# The minimum direct gap, ionisation energy and electron affinity of films that contain nitrogen from calculation

For 13 films that contain nitrogen, the minimum direct gap, ionisation energy and electron affinity were computed with SIESTA using PBE. The values are collected in the table below. Geometries were taken from an earlier relaxation with PBEsol.

```
crystal         crystal structure                     film  minimum direct gap (eV)  ionisation energy (eV)  electron affinity (eV)
AlN(11-20)               wurtzite                    6.2 Å                    2.899                    5.82                    2.92
AlGa4N5(100)                  I-4                   14.1 Å                    0.201                    5.59                    5.39
Sb3N5(001)                   Cmcm                   15.6 Å                    0.285                    5.58                    5.37
InN(11-20)               wurtzite                    3.5 Å                    1.497                    5.39                    4.11
InAlN2(11-20)                P3m1                    9.9 Å                    1.129                    5.16                    4.03
ScGaN2(11-20)                P3m1                    6.7 Å                    2.157                    4.17                    2.06
YAlInN3(11-20)               P3m1                    9.7 Å                    0.534                    3.52                    2.99
La4H3N3(100)                 P2/m                   18.0 Å                    1.515                    3.47                    2.14
YSc2InN4(100)               I-4m2                    6.9 Å                    0.900                    3.44                    2.54
Sc2InN3(10-10)              P-3m1                   14.0 Å                    0.466                    3.42                    3.04
ScGa2N3(110)                    –  10 Å, Sc at the surface                    1.434                    2.74                    1.31
YScN2(010)                   C2/m                    8.3 Å                    0.300                    2.47                    2.17
Ca2NCl(11-20)                R-3m                   10.9 Å                    1.641                    2.34                    0.73
```

The ionisation energy ranges from 2.34 eV for Ca2NCl(11-20) to 5.82 eV for AlN(11-20). A higher ionisation energy generally goes along with a larger electron affinity in this table. A comparison of ScGaN2(11-20) with Sc2InN3(10-10) runs the other way. With 4.17 eV against 3.42 eV, the ionisation energy of ScGaN2(11-20) is higher, while its electron affinity, 2.06 eV against 3.04 eV, is smaller.